10 phosphorus-doped crystals that contain oxygen with their maximum atomic spin moment and gap between filled and empty levels, calculated with r2SCAN in VASP.

| crystal | crystal structure | defect | max. spin moment of an atom (μB) | gap between filled and empty levels (eV) |
|---|---|---|---|---|
| CuScO2 | P6_3/mmc | P-doped, cell of 32 atoms | 0.25 | 0.000 |
| Li2O | antifluorite | P-doped, cell of 48 atoms | 0.33 | 0.000 |
| Zn3CdO4 | P3m1 | P-doped, cell of 48 atoms | 0.28 | 0.000 |
| MgAl2O4 | spinel | P-doped, cell of 56 atoms | 0.33 | 0.000 |
| Zn4SiSnO8 | F-43m | P-doped, cell of 56 atoms | 0.30 | 0.000 |
| Sn2SeO3 | R-3m | P-doped, cell of 24 atoms | 0.33 | 0.585 |
| MoO3 | P2_1/c | P-doped, cell of 32 atoms | 0.53 | 0.762 |
| SrWO4 | I4_1/a | P-doped, cell of 24 atoms | 0.34 | 0.837 |
| Y2TaNbO8 | C2 | P-doped, cell of 24 atoms | 0.34 | 0.965 |
| LiNbO3 | R3c | P-doped, cell of 40 atoms | 0.36 | 1.114 |

P-doped MoO3 tops the table in maximum atomic spin moment with 0.53 μB, and P-doped CuScO2 comes last with 0.25 μB. Maximum atomic spin moment and gap between filled and empty levels tend to rise together in this table. For P-doped MoO3 the maximum atomic spin moment is larger than for P-doped Y2TaNbO8 (0.53 μB, 0.34 μB), but the gap between filled and empty levels is smaller (0.762 eV, 0.965 eV).